We calculated the formation energy and band gap for 11 crystals that contain oxygen, using PBEsol in VASP, and collected the results in the table that follows.

```json
[
  {"crystal": "InAs3Se2O4", "structure": "Amm2", "formation energy (eV/atom)": -0.76, "band gap (eV)": 0.0},
  {"crystal": "InFeO3", "structure": "cubic perovskite", "formation energy (eV/atom)": -1.11, "band gap (eV)": 0.0},
  {"crystal": "KScCo2O6", "structure": "P4/mmm", "formation energy (eV/atom)": -1.54, "band gap (eV)": 0.0},
  {"crystal": "BiVO4", "structure": "P2/m", "formation energy (eV/atom)": -1.73, "band gap (eV)": 0.0},
  {"crystal": "Sc2Al3InCd3O12", "structure": "Cm", "formation energy (eV/atom)": -2.42, "band gap (eV)": 1.8},
  {"crystal": "KLaTiRuO6", "structure": "P4mm", "formation energy (eV/atom)": -2.52, "band gap (eV)": 0.0},
  {"crystal": "La4Se3SO4", "structure": "Cm", "formation energy (eV/atom)": -2.68, "band gap (eV)": 0.6},
  {"crystal": "Sr2ZrSnO6", "structure": "P4/mcc", "formation energy (eV/atom)": -2.89, "band gap (eV)": 3.4},
  {"crystal": "La2TiFeO6", "structure": "R-3", "formation energy (eV/atom)": -2.99, "band gap (eV)": 0.0},
  {"crystal": "LaAlSi2O7", "structure": "C2", "formation energy (eV/atom)": -3.09, "band gap (eV)": 4.7},
  {"crystal": "Zr3SiO8", "structure": "Amm2", "formation energy (eV/atom)": -3.17, "band gap (eV)": 3.4}
]
```

InAs3Se2O4 comes out with the highest formation energy in the table, −0.76 eV/atom, while Zr3SiO8 has the lowest, −3.17 eV/atom. On the whole, the larger the band gap, the lower the formation energy, as a rule rather than without fail. An exception is Sc2Al3InCd3O12: its band gap is larger than that of La2TiFeO6 (1.8 eV against 0.0 eV), yet its formation energy is higher (−2.42 eV/atom against −2.99 eV/atom).